A table of films that contain indium with their mean nearest-neighbour distance, surface energy and work function

Let us work through a set of 15 films that contain indium. Their mean nearest-neighbour distance, surface energy and work function were calculated with VASP at the PBE level and are listed below.

| crystal | crystal structure | film | mean nearest-neighbour distance (Å) | surface energy (J/m²) | work function (eV) |
|---|---|---|---|---|---|
| GaInN2(10-10) | R-3m | 4.6 Å | 1.99 | 1.24 | 4.92 |
| InNiCu(11-20) | P3m1 | 6.5 Å | 2.57 | 0.98 | 4.46 |
| Al3InCu2(110) | Fmm2 | 6.6 Å | 2.57 | 0.84 | 4.35 |
| InCuAu(001) | Cmcm | 9.1 Å | 2.75 | 0.76 | 4.46 |
| InS(010) | Pnnm | 16.0 Å | 2.57 | 0.75 | 4.42 |
| Li3In(110) | Fm-3m | 9.4 Å | 2.83 | 0.64 | 3.60 |
| InP(10-10) | NiAs type | 13.4 Å | 2.76 | 0.57 | 5.28 |
| Ba2InBi(010) | Amm2 | 8.0 Å | 3.35 | 0.55 | 2.92 |
| InB2Sb3(100) | Imm2 | 5.9 Å | 2.38 | 0.55 | 4.77 |
| In2Ag(101) | I4/mcm | 4.5 Å | 2.91 | 0.51 | 4.02 |
| In4NiAg(100) | I422 | 6.8 Å | 2.68 | 0.47 | 4.05 |
| InAg(100) | C2/m | 9.8 Å | 2.96 | 0.45 | 4.07 |
| NaIn(001) | Fd-3m | 5.6 Å | 3.26 | 0.42 | 3.08 |
| GaIn2Sb2P(010) | Imm2 | 13.3 Å | 2.61 | 0.38 | 4.44 |
| InTl(10-10) | R-3m | 6.0 Å | 3.15 | 0.25 | 3.92 |

Of all the crystals listed, InP(10-10) has the largest work function, 5.28 eV, while Ba2InBi(010) has the smallest, 2.92 eV. Comparing the columns, crystals with a larger work function mostly have a smaller mean nearest-neighbour distance. A departure from this is found for InP(10-10) and Al3InCu2(110). Although the work function of InP(10-10) is larger (5.28 eV versus 4.35 eV), its mean nearest-neighbour distance is larger (2.76 Å versus 2.57 Å).